The table below lists the density and lattice parameter a of 7 crystals of space group R3m that contain tellurium, all calculated with revPBE in SIESTA 5.4.2.

| crystal | density (g/cm³) | a (Å) |
|---|---|---|
| AuBiTeSe | 9.20 | 4.367 |
| AuSbTeSe | 8.24 | 4.294 |
| Hg5Te2Se2S | 7.50 | 4.491 |
| MgHgPb3Te5 | 7.37 | 4.551 |
| SnPbTeS | 6.41 | 4.446 |
| Cd5Te2Se2S | 5.23 | 4.488 |
| Zn5Te2Se2S | 4.96 | 4.187 |

The lattice parameter a does not follow the density in any clear way in this set. The lattice parameter a increases monotonically through Zn5Te2Se2S 4.187 Å, Cd5Te2Se2S 4.488 Å, Hg5Te2Se2S 4.491 Å, which differ only by one element moving down its group. Looking at the lattice parameter a, the extremes are MgHgPb3Te5 at 4.551 Å and Zn5Te2Se2S at 4.187 Å. Whether all of these crystals can actually be made is not something these calculations can answer, and some have so far existed only on paper.